Listed below are 16 films with (10-10) faces with their density of states near the Fermi level and work function, as obtained from PBE calculations in Quantum ESPRESSO 7.5. Structures: relaxed with PBEsol prior to the calculations reported here.

```
crystal          crystal structure                     film  DOS within 0.2 eV of the Fermi level (states/eV per atom)  work function (eV)
ZrTi2(10-10)                P6/mmm                   12.1 Å                                                       1.42                3.54
YSc2N3(10-10)                P-3m1                   11.3 Å                                                       0.32                3.62
Ti2NCl(10-10)                P-3m1                   10.5 Å                                                       0.54                3.73
Zr2HfN3(10-10)               P-3m1                   11.1 Å                                                       0.37                3.79
ZrN(10-10)               NiAs type                   11.0 Å                                                       0.37                3.94
ZnNiSn2(10-10)                   –   7 Å, Sn at the surface                                                       0.56                4.16
VMoN2(10-10)                 P-3m1                    9.6 Å                                                       0.50                4.33
ZnNiTe2(10-10)               P-3m1                    3.7 Å                                                       0.47                4.47
IrSn(10-10)              NiAs type                    3.5 Å                                                       1.05                4.54
Ta2WN3(10-10)                    –    9 Å, N at the surface                                                       0.45                4.59
Ti3Nb(10-10)                     –  10 Å, Nb at the surface                                                       1.69                4.67
VP(10-10)                NiAs type                   10.7 Å                                                       0.87                4.73
CuAu2Sn(10-10)                   –   8 Å, Cu at the surface                                                       0.30                4.82
Ni3P2Te4(10-10)                  –   10 Å, P at the surface                                                       0.50                4.92
Au2PdSn(10-10)                   –   8 Å, Pd at the surface                                                       0.41                5.05
SiC(10-10)               NiAs type                    9.9 Å                                                       0.43                5.96
```

Across the table, the density of states near the Fermi level ranges from 0.30 states/eV per atom for CuAu2Sn(10-10) to 1.69 states/eV per atom for Ti3Nb(10-10). No clear relation between density of states near the Fermi level and work function is seen in this table. Mean density of states near the Fermi level: 1.22 states/eV per atom for the 3 crystals that contain titanium, 0.51 states/eV per atom for the rest.